Calculations with r2SCAN in the unnamed code provided the work function, surface energy and mean nearest-neighbour distance of 10 films with (100) faces, which are summarized in the table below.

| crystal | crystal structure | film | work function (eV) | surface energy (J/m²) | mean nearest-neighbour distance (Å) |
|---|---|---|---|---|---|
| AlBP2(100) | C2/m | 17.7 Å | 5.323 | 0.9 | 2.011 |
| AlInBAs3(100) | Imm2 | 5.7 Å | 4.724 | 0.7 | 2.310 |
| ReGe2(100) | C2/m | 12.0 Å | 4.716 | 1.7 | 2.524 |
| CoNi2Si6(100) | Immm | 3.8 Å | 4.668 | 1.6 | 2.279 |
| Ga3Sb2N(100) | I-4m2 | 3.9 Å | 4.516 | 0.3 | 2.251 |
| Al2Cu(100) | I4/mcm | 15.2 Å | 4.461 | 1.5 | 2.481 |
| LaRhSi3(100) | I4mm | 8.5 Å | 3.956 | 1.2 | 2.526 |
| Zr2TaGe2(100) | P4/mbm | 10.4 Å | 3.788 | 2.5 | 2.679 |
| CaNiGe(100) | P4/nmm | 6.2 Å | 3.146 | 0.9 | 2.523 |
| BaSi(100) | Cmcm | 4.9 Å | 2.347 | 0.7 | 2.803 |

When the crystals are compared pairwise, the one with the larger work function mostly has the smaller mean nearest-neighbour distance. Not every pair follows the rule. For AlInBAs3(100) the work function is 4.724 eV and for Ga3Sb2N(100) it is 4.516 eV, yet the mean nearest-neighbour distance of AlInBAs3(100) (2.310 Å) is larger than that of Ga3Sb2N(100) (2.251 Å).